## On the work function, surface energy, net spin moment per atom and density of states near the Fermi level of films with (100) faces that contain tin

The following table contains the work function, surface energy, net spin moment per atom and density of states near the Fermi level of 7 films with (100) faces that contain tin. These values were obtained by calculation with PBEsol, run in VASP.

\begin{tabular}{lrrrrrr}
\hline
crystal & crystal structure & film & work function (eV) & surface energy (J/m²) & net moment per atom (μB) & DOS within 0.2 eV of the Fermi level (states/eV per atom) \\
\hline
Mn2CuSn(100) & Ama2 & 8.6 Å & 4.46 & 1.42 & 1.4 & 0.79 \\
Tl2NiSnTe4(100) & I-42m & 8.4 Å & 4.74 & 0.26 & 0.2 & 0.77 \\
VRh2Sn(100) & I4/mmm & 6.0 Å & 4.46 & 2.12 & 0.4 & 1.14 \\
ThCo2Sn2(100) & P4/nmm & 4.4 Å & 3.92 & 1.10 & 0.0 & 0.94 \\
Mn2FeSn(100) & Ama2 & 4.2 Å & 4.53 & 1.73 & 2.2 & 0.99 \\
VSnO4(100) & Cmmm & 9.7 Å & 6.73 & 1.20 & 0.2 & 0.20 \\
CuSnO2(100) & I4mm & 3.8 Å & 4.78 & 0.42 & 0.0 & 0.22 \\
\hline
\end{tabular}

On the whole, where the net spin moment per atom was larger, the surface energy was higher too. This tendency did not hold for Tl2NiSnTe4(100) and ThCo2Sn2(100). Although Tl2NiSnTe4(100) had the larger net spin moment per atom (0.2 μB against 0.0 μB), its surface energy of 0.26 J/m² was lower than the 1.10 J/m² of ThCo2Sn2(100).